Calculated formation energy and effective hole mass of crystals of space group R3 that contain oxygen

Calculations with PBE, carried out in VASP, yielded the formation energy and effective hole mass of the 8 crystals of space group R3 that contain oxygen shown in the table.

```
crystal         formation energy (eV/atom)  hole mass (mₑ)
LuScO3                               -3.50           1.318
BaAl2SnO6                            -2.39           1.390
ZnPdPb2O6                            -0.85           1.457
YCr2BiO6                             -2.04           1.476
Mg2TiSiO6                            -2.82           1.666
LiNb2HO6                             -2.20           1.811
NaTa2Ag3Sb2O12                       -1.62           2.560
YScAlBiO6                            -2.71           3.457
```

The formation energy ranges from -3.50 eV/atom for LuScO3 to -0.85 eV/atom for ZnPdPb2O6. The effective hole mass and the formation energy vary largely independently of each other in the table. ZnPdPb2O6 and YCr2BiO6 are nearly alike in effective hole mass (1.457 mₑ and 1.476 mₑ) yet differ clearly in formation energy (-0.85 eV/atom and -2.04 eV/atom). Whether each of these crystals can actually be made is not established by such calculations. Some of them are known only on paper.